## Point defects in crystals that contain aluminium: distance to the site's neighbours and maximum gap near the Fermi level

For 10 point defects in crystals that contain aluminium, the distance to the site's neighbours and maximum gap near the Fermi level were calculated with PBEsol using VASP, and the results are collected in the table below.

\begin{tabular}{lrrrr}
\hline
crystal & crystal structure & defect & mean distance to neighbours (Å) & max. gap near the Fermi level (eV) \\
\hline
Al5GaN6 & P31m & O-doped, cell of 36 atoms & 2.0150 & 2.9 \\
AlN & zinc blende & 3.7\% Ge & 1.8844 & 3.1 \\
AlB2N3 & I-4m2 & Ge-doped, cell of 30 atoms & 1.8475 & 2.9 \\
K2AlF5 & P4/mmm & Hg-doped, cell of 32 atoms & 2.1574 & 3.8 \\
ScAlGa2N4 & P-42m & Cd-doped, cell of 32 atoms & 2.2079 & 2.2 \\
ScAlN2 & C2/m & Si-doped, +1\% biaxial strain in the (001) plane, cell of 32 atoms & 2.0258 & 0.7 \\
Al2SbAs & C222 & Ga-doped, cell of 24 atoms & 2.5601 & 0.9 \\
AlSb & Cmc2\_1 & 12.5\% Te, +0.5\% biaxial strain in the (11-20) plane & 2.7660 & 0.8 \\
Al4SbAs2P & P3m1 & Sn-doped, cell of 32 atoms & 2.5907 & 0.4 \\
AlGaIn4As2P4 & C222 & S-doped, cell of 24 atoms & 2.6209 & 0.5 \\
\hline
\end{tabular}

Among these crystals, the maximum gap near the Fermi level is largest for Hg-doped K2AlF5 (3.8 eV) and smallest for Sn-doped Al4SbAs2P (0.4 eV). A tendency can be observed for the distance to the site's neighbours to be smaller in crystals whose maximum gap near the Fermi level is larger, though not without exceptions. Hg-doped K2AlF5 departs from this tendency: its maximum gap near the Fermi level is larger than that of Ge-doped AlB2N3 (3.8 eV against 2.9 eV), yet its distance to the site's neighbours is larger (2.1574 Å against 1.8475 Å).